**Table of density, transverse speed of sound and elastic constant C13 for crystals that contain hafnium**

For 9 crystals that contain hafnium, r2SCAN calculations in the unnamed code yield the density, transverse speed of sound and elastic constant C13 shown in the table.

| crystal | structure | density (g/cm³) | transverse speed of sound (km/s) | C13 (GPa) |
|---|---|---|---|---|
| CaMgHf2P4 | P4/mmm | 5.86 | 3.39 | 38.83 |
| Hf2TaC2N | P3m1 | 13.53 | 3.74 | 162.13 |
| MgHfN2 | P3m1 | 7.71 | 3.14 | 74.55 |
| HfAl2W3C2 | P3m1 | 12.10 | 3.21 | 151.55 |
| ZrHfAsC | P4/mmm | 8.95 | 3.50 | 57.86 |
| HfTaNb2N4 | P-6m2 | 11.50 | 4.18 | 155.13 |
| Zr2HfC | P6_3/mmc | 8.37 | 3.10 | 59.34 |
| HfBe5 | P6/mmm | 6.11 | 4.62 | 46.08 |
| Hf2CO | P-3m1 | 13.12 | 3.12 | 108.98 |

At 162.13 GPa, the elastic constant C13 of Hf2TaC2N is the highest in the set. CaMgHf2P4 has the lowest, 38.83 GPa. Crystals with a higher density mostly have a higher elastic constant C13 as well. One exception is ZrHfAsC compared with MgHfN2. Its density is higher (8.95 g/cm³ against 7.71 g/cm³), while its elastic constant C13 is lower (57.86 GPa against 74.55 GPa). HfTaNb2N4 and Hf2CO form another counterexample. Hf2CO carries the higher density of the two, 13.12 g/cm³ to 11.50 g/cm³, yet Hf2CO ends up with a lower elastic constant C13, 108.98 GPa versus 155.13 GPa. The mean elastic constant C13 is 130.60 GPa over the 3 crystals that contain nitrogen and 77.11 GPa over the others.